Take 6 crystals that contain oxygen. Their band gaps were worked out with PBEsol in GPAW, and that is what the table shows. The starting point is a set of structures relaxed with LDA, a different method from the one behind these results. Keep in mind that the mean atomic mass is fixed by the formula and isn't calculated.

| crystal | structure | mean atomic mass (u) | band gap (eV) |
|---|---|---|---|
| HfO2 | rutile | 70.16 | 3.966 |
| LaLu2YO6 | P-3m1 | 67.38 | 3.158 |
| WAs2O7 | P2_1/c | 44.57 | 2.644 |
| Ba2SrTi3O9 | P-3m1 | 43.32 | 1.841 |
| Ir3MoO8 | C2/m | 66.72 | 0.000 |
| FeO | rock salt | 35.92 | 0.000 |

Looking across the table, a higher mean atomic mass tends to come with a larger band gap. The tendency does not hold for every pair. Ir3MoO8 has the higher mean atomic mass (66.72 u against 43.32 u for Ba2SrTi3O9), yet its band gap of 0.000 eV is smaller than that of Ba2SrTi3O9, at 1.841 eV. With mean atomic masses of 67.38 u and 66.72 u, LaLu2YO6 and Ir3MoO8 are practically level, while their band gaps, 3.158 eV and 0.000 eV, differ clearly.